**Defect formation energy, maximum shift of a host atom and outward shift of the neighbours computed for point defects in crystals that contain carbon**

Here are 11 point defects in crystals that contain carbon with their defect formation energy, maximum shift of a host atom and outward shift of the neighbours. The values were calculated with PBE, using the unnamed plane-wave code.

| crystal | crystal structure | defect | defect formation energy (eV) | max. shift of a host atom (Å) | mean outward shift of neighbours (Å) |
|---|---|---|---|---|---|
| Si10GeC | Cm | Si vacancy (site 3 of 10), cell of 35 atoms | 2.7 | 0.73 | -0.319 |
| ScNbInC | P6_3mc | Nb-on-In antisite, cell of 32 atoms | 1.9 | 0.05 | -0.016 |
| ZrSnC2 | P3m1 | C vacancy (site 4 of 8), cell of 47 atoms | 1.8 | 0.05 | 0.004 |
| ZrHfC2 | R-3m | Zr-on-Hf antisite, +1% biaxial strain in the (0001) plane, cell of 32 atoms | 0.1 | 0.01 | 0.012 |
| Ti2NbAlC2 | P3m1 | Nb-on-Ti antisite (site 4 of 4), cell of 48 atoms | 0.4 | 0.03 | 0.025 |
| Ti3CN2 | P-3m1 | C vacancy, cell of 23 atoms | 1.0 | 0.08 | 0.077 |
| Zr4WC5 | R-3m | C vacancy (site 2 of 3), cell of 29 atoms | 1.0 | 0.10 | 0.095 |
| ZrHfAl4C5 | R3m | C vacancy (site 1 of 5), cell of 32 atoms | 0.8 | 0.17 | 0.138 |
| TaNbCN | Pmm2 | Ta vacancy (next to 4 C and 2 N), cell of 31 atoms | 4.2 | 0.18 | 0.154 |
| La2C3 | I-43d | La vacancy, cell of 39 atoms | 1.9 | 0.36 | 0.211 |
| VSiC2 | P3m1 | Si-on-C antisite (next to 4 V), cell of 32 atoms | 2.4 | 0.73 | 0.344 |

Of the crystals in the table, the Ta vacancy in TaNbCN has the highest defect formation energy (4.2 eV) and the Zr-on-Hf antisite in ZrHfC2 the lowest defect formation energy (0.1 eV). There is a tendency for a higher defect formation energy to go with a larger maximum shift of a host atom. It is a tendency, not a strict rule. An example that does not fit is the Nb-on-In antisite in ScNbInC, whose defect formation energy of 1.9 eV is higher than the 0.8 eV of the C vacancy in ZrHfAl4C5, while its maximum shift of a host atom, at 0.05 Å, is smaller than the 0.17 Å of the C vacancy in ZrHfAl4C5. A further case is the Ta vacancy in TaNbCN compared with the Si-on-C antisite in VSiC2. Its defect formation energy is higher, 4.2 eV rather than 2.4 eV, while its maximum shift of a host atom is smaller, 0.18 Å rather than 0.73 Å. Averaged over the 4 crystals that contain zirconium, the defect formation energy is 0.9 eV. For the remaining crystals the mean is 2.1 eV. All defects here are neutral. Their energies are for atoms exchanged with the pure elements.